# Films that contain nitrogen: surface energy and work function

We tabulate the surface energy and work function for 11 films that contain nitrogen. Every entry was calculated. The method is LDA, and the program is CP2K.

```
crystal        crystal structure    film  surface energy (J/m²)  work function (eV)
YSc2N3(010)                 Immm   6.9 Å                  1.391               3.664
V2CN(110)                 P4/mmm  10.3 Å                  1.599               4.576
Ti5VN6(100)                 C2/m   6.3 Å                  1.613               3.224
ZrAlMoN3(110)               I4mm   6.5 Å                  1.632               3.430
ScTiN2(010)                 Pmmn   4.4 Å                  1.715               2.610
ZrN(001)               rock salt   9.1 Å                  1.871               2.506
Ti2N(001)               I4_1/amd   8.9 Å                  2.362               3.766
VMoN2(10-10)               P-3m1   9.7 Å                  2.686               4.884
ZrTiN(100)                Pmn2_1   6.4 Å                  2.705               3.293
Ti4CN3(010)                 C2/m   7.5 Å                  3.559               3.578
VN(11-20)                WC type   5.4 Å                  3.963               4.446
```

No clear link between the work function and the surface energy appears in this table. The surface energy ranges from 1.391 J/m² to 3.963 J/m². The low end is YSc2N3(010). The high end is VN(11-20).